### Crystals of four elements: band gap and Debye temperature

The table below lists the band gap and Debye temperature of 12 crystals of four elements, all calculated with PBEsol in the unnamed plane-wave code.

| crystal | structure | band gap (eV) | elastic Debye temperature (K) |
|---|---|---|---|
| YScTa2O8 | C2 | 3.81 | 453 |
| NaLaZr2O6 | P4/mmm | 3.12 | 529 |
| ZrTiPb2O6 | R3m | 2.57 | 289 |
| Li2BeSnS4 | I-4 | 2.49 | 340 |
| SrAlGaS4 | P4/nbm | 2.45 | 316 |
| YCdBrO2 | P2_1/m | 2.34 | 228 |
| MgZnCd2S4 | Pm | 1.65 | 263 |
| Ti4NiPt3Ge4 | P-43m | 0.73 | 356 |
| ZnCd3HgS5 | Cm | 0.71 | 223 |
| Ti3NbCN3 | P4mm | 0.00 | 871 |
| TiTaSiC3 | Imm2 | 0.00 | 711 |
| TlAgHg2Te4 | I-42m | 0.00 | 138 |

Of the crystals listed, 4 contain oxygen. Their mean band gap is 2.96 eV, while the mean for all others is 1.00 eV. The band gap does not follow the Debye temperature in any evident way here.

Measured band gaps are usually larger than those calculated with PBEsol.